### Calculated lattice parameter a, elastic constant C11 and Poisson's ratio for crystals with the Heusler structure

The following table holds calculated values of the lattice parameter a, elastic constant C11 and Poisson's ratio for 9 crystals with the Heusler structure. The calculations were done with MACE-MPA-0 in MACE. Unlike the other columns, the mean atomic mass follows from the formula and not from the calculations.

```
crystal   a (Å)  mean atomic mass (u)  C11 (GPa)  Poisson's ratio
Ni2AuPb  6.3166                 130.4     121.78           0.4325
MnCo2Pb  6.1441                  95.0     201.72           0.3229
MnRh2Sn  6.3019                  94.9     196.93           0.3976
ZrNbMo2  6.5913                  94.0     340.52           0.4417
AlCu2W   5.9875                  84.5     216.72           0.3957
ZrCo2Sn  6.2631                  82.0     199.83           0.3196
ZrGaCo2  6.0530                  69.7     238.66           0.3124
CrGaCo2  5.7258                  59.9     200.94           0.3329
LiMg2Zn  6.6059                  30.2      47.42           0.2210
```

The Poisson's ratio is highest for ZrNbMo2 (0.4417) and lowest for LiMg2Zn (0.2210). The Poisson's ratio and the mean atomic mass broadly rise together: the crystals with a higher Poisson's ratio mostly have a higher mean atomic mass. This does not hold for ZrNbMo2 and MnCo2Pb. The Poisson's ratio of ZrNbMo2 is higher (0.4417 against 0.3229), but its mean atomic mass is lower, at 94.0 u against 95.0 u.